Below are calculated lattice parameter c, elastic constant C13, mean nearest-neighbour distance and elastic constant C44 for 14 crystals of the CdI2 type. The calculations used PET-OMat-S+D3(BJ) and ran in UPET 0.3.1.

```
crystal,c (Å),C13 (GPa),mean nearest-neighbour distance (Å),C44 (GPa)
SiO2,4.46,3,1.802,8.9
VCl2,5.56,9,2.471,4.9
ZrS2,5.70,11,2.557,14.1
HfS2,5.73,10,2.537,14.2
SiS2,5.81,20,2.300,10.1
SnS2,5.81,15,2.582,9.9
VBr2,5.99,11,2.621,11.5
SnSe2,6.02,19,2.733,7.7
ZrSe2,6.03,14,2.687,19.1
HfSe2,6.06,11,2.668,16.9
SiSe2,6.12,22,2.465,13.0
MgBr2,6.24,10,2.673,5.3
VI2,6.46,10,2.814,9.6
MgI2,6.82,5,2.910,5.9
```

At the top for mean nearest-neighbour distance stands MgI2, with 2.910 Å. At the bottom stands SiO2, with 1.802 Å. In most cases, the crystal with the larger lattice parameter c also has the larger mean nearest-neighbour distance. SiSe2 and SnS2 go against the trend. The lattice parameter c is 6.12 Å for SiSe2 and 5.81 Å for SnS2. But the mean nearest-neighbour distance is 2.465 Å for SiSe2 and 2.582 Å for SnS2, so it is smaller for SiSe2. The series SiO2 1.802 Å, SiS2 2.300 Å, SiSe2 2.465 Å swaps one element for the next one down its group. The mean nearest-neighbour distance increases at each step.